Table of minimum direct gaps for crystals that contain lead

We calculated minimum direct gaps for 8 crystals that contain lead. The method was PBE+D3(BJ). The program was VASP 6.6.1. The results are listed below. The structures used here come from an earlier relaxation with PBEsol. The mean atomic mass follows directly from the formula of each crystal.

| crystal | structure | mean atomic mass (u) | minimum direct gap (eV) |
|---|---|---|---|
| CsRbPb2F6 | P4/mmm | 74.7 | 2.8 |
| Na2PbO2 | P2_12_12_1 | 57.0 | 2.4 |
| RbPb2I5 | I4/mcm | 141.8 | 1.9 |
| Ba2PbO4 | I4/mmm | 78.0 | 1.8 |
| CsRbPb2Br6 | P4/mmm | 111.2 | 1.5 |
| CdPbS2 | R-3m | 95.9 | 1.1 |
| Li4PbN2 | I4_1/amd | 37.6 | 0.3 |
| Sn3PbO8 | Cmmm | 57.6 | 0.2 |

The minimum direct gap ranges from 0.2 eV for Sn3PbO8 to 2.8 eV for CsRbPb2F6. In this table, minimum direct gap and mean atomic mass show no clear relation.